Results for oxygen interstitials: maximum gap near the Fermi level and maximum shift of a host atom

Below are maximum gap near the Fermi level and maximum shift of a host atom for 16 oxygen interstitials, as obtained from calculations with PBEsol in Quantum ESPRESSO.

```
crystal    crystal structure                                                                      defect  max. gap near the Fermi level (eV)  max. shift of a host atom (Å)
ZnO                     Imm2   O interstitial, −4.5% biaxial strain in the (110) plane, cell of 33 atoms                                 0.8                           0.59
SiO2                      C2                                            O interstitial, cell of 25 atoms                                 4.6                           0.87
LiF                rock salt                                            O interstitial, cell of 33 atoms                                 4.0                           0.76
MgZnCdO3              P2_1/m                                            O interstitial, cell of 25 atoms                                 1.1                           0.68
LaYTa2O8                  P2                                            O interstitial, cell of 25 atoms                                 3.8                           0.75
GaInN2                   R3m                                            O interstitial, cell of 29 atoms                                 0.4                           0.58
AlGaO3                    R3                                            O interstitial, cell of 41 atoms                                 3.5                           1.13
ZrHfO4                I4_1md                                            O interstitial, cell of 25 atoms                                 3.6                           0.72
La2SO2                 P-3m1                                            O interstitial, cell of 31 atoms                                 2.5                           0.40
Ba2HfTiO6               Amm2                                            O interstitial, cell of 31 atoms                                 2.4                           0.74
InAlN2                  R-3m  O interstitial, −0.5% biaxial strain in the (0001) plane, cell of 29 atoms                                 1.8                           0.71
ZnAl2O4               spinel                                            O interstitial, cell of 29 atoms                                 3.2                           0.69
ZrHf2TiO8                 Pm                                            O interstitial, cell of 25 atoms                                 2.6                           0.53
Si7Ge                    R3m                                            O interstitial, cell of 33 atoms                                 0.4                           0.36
SnO2                  rutile                                            O interstitial, cell of 25 atoms                                 1.0                           0.72
MgCrO4                  Cmcm                                            O interstitial, cell of 37 atoms                                 1.9                           0.36
```

Where the maximum gap near the Fermi level is larger, the maximum shift of a host atom is usually larger too. The tendency does not hold for the O interstitial in ZrHf2TiO8 compared with the O interstitial in SnO2. With maximum gap near the Fermi level values of 2.6 eV and 1.0 eV, their maximum shifts of a host atom are 0.53 Å and 0.72 Å, so the maximum shift of a host atom of the O interstitial in ZrHf2TiO8 is smaller.